Computed values of net spin moment per atom, density of states near the Fermi level and degree of spin polarisation near the Fermi level for crystals of space group Imm2

Calculated values of the net spin moment per atom, density of states near the Fermi level and degree of spin polarisation near the Fermi level are given below for 6 crystals of space group Imm2. They were obtained with LDA, using FLEUR. The structures used here had previously been relaxed with PBE. Unlike the other quantities, the mean atomic mass follows from the formula and is not a calculated result.

```
crystal    mean atomic mass (u)  net moment per atom (μB)  DOS within 0.2 eV of the Fermi level (states/eV per atom)  degree of spin polarisation (%)
CeZnCu                       90                       0.2                                                        2.1                               45
YZrFe2Co2                    68                       0.7                                                        1.1                               28
YHfFe2Co2                    83                       0.7                                                        1.1                               28
MnCrSe2                      66                       1.9                                                        0.7                                8
MnCrTe2                      91                       1.9                                                        0.7                                4
GdZnCu                       95                       2.4                                                        0.9                                6
```

The net spin moment per atom ranges from 0.2 μB for CeZnCu to 2.4 μB for GdZnCu. In general, a larger net spin moment per atom is accompanied by a lower degree of spin polarisation near the Fermi level, although the relation is not strict. An exception is provided by GdZnCu and MnCrTe2. The net spin moment per atom is larger for GdZnCu, at 2.4 μB compared with 1.9 μB, yet the degree of spin polarisation near the Fermi level of GdZnCu is higher, at 6 % compared with 4 %.